Using VASP with PBE, we calculated the mean nearest-neighbour distance, density and density of states near the Fermi level for 10 crystals that contain silver. The table shows what came out.

```
crystal,structure,mean nearest-neighbour distance (Å),density (g/cm³),DOS within 0.2 eV of the Fermi level (states/eV per atom)
TiAgRuW,P4mm,2.692,11.262,0.58
LaAg,CsCl type,3.318,7.287,1.10
ZnAg,R-3m,2.810,8.768,0.29
AgAu2,P6_3/mmc,2.760,15.252,0.26
Ag2AuSn,Pm,2.962,11.340,0.30
NiCuAg4Sn2,Pmm2,2.817,9.373,0.35
AgBi3,Cu3Au type,3.446,10.544,0.75
AgAs2,Pnnm,2.546,6.181,0.25
Ag2Au5,R-3m,2.918,15.931,0.29
TaInAg2O5,P4mm,2.113,7.273,0.06
```

The highest density of states near the Fermi level belongs to LaAg (1.10 states/eV per atom). The lowest density of states near the Fermi level belongs to TaInAg2O5 (0.06 states/eV per atom). On the whole, the density of states near the Fermi level goes up with the mean nearest-neighbour distance: where the mean nearest-neighbour distance is larger, the density of states near the Fermi level tends to be higher too. Not every pair fits. Ag2Au5 has a mean nearest-neighbour distance of 2.918 Å and TiAgRuW one of 2.692 Å, so the mean nearest-neighbour distance of Ag2Au5 is larger, but the density of states near the Fermi level of Ag2Au5 is lower: 0.29 states/eV per atom, compared with 0.58 states/eV per atom for TiAgRuW.